**Minimum direct gap and effective hole mass of crystals of four elements**

Below are 8 crystals of four elements with their minimum direct gap and effective hole mass, all computed with PBEsol+D3(BJ) using GPAW. Geometries come from an earlier relaxation with PBEsol.

| crystal | minimum direct gap (eV) | hole mass (mₑ) |
|---|---|---|
| ZnBeCdTe3 (P3m1) | 1.17 | 0.253 |
| MgBeCd2Te4 (P3m1) | 1.19 | 0.287 |
| Al2InAs2P (P3m1) | 0.91 | 0.193 |
| AlGa2InS6 (R3) | 1.22 | 0.602 |
| BeCdSeS (P3m1) | 0.95 | 0.342 |
| MgZn2BeTe4 (P3m1) | 1.63 | 0.313 |
| NaLaMg4As4 (P2/m) | 0.83 | 0.270 |
| AlGaInAs3 (Imm2) | 0.47 | 0.089 |

The minimum direct gap ranges from 0.47 eV for AlGaInAs3 to 1.63 eV for MgZn2BeTe4. Sorting by effective hole mass roughly sorts by minimum direct gap as well, with larger minimum direct gaps mostly among crystals of larger effective hole mass.

Not every pair fits. Although the effective hole mass of BeCdSeS is larger than that of MgBeCd2Te4 (0.342 mₑ, 0.287 mₑ), its minimum direct gap, 0.95 eV, is smaller than the 1.19 eV of MgBeCd2Te4. The 3 crystals that contain arsenic have a mean minimum direct gap of 0.74 eV, the others one of 1.23 eV.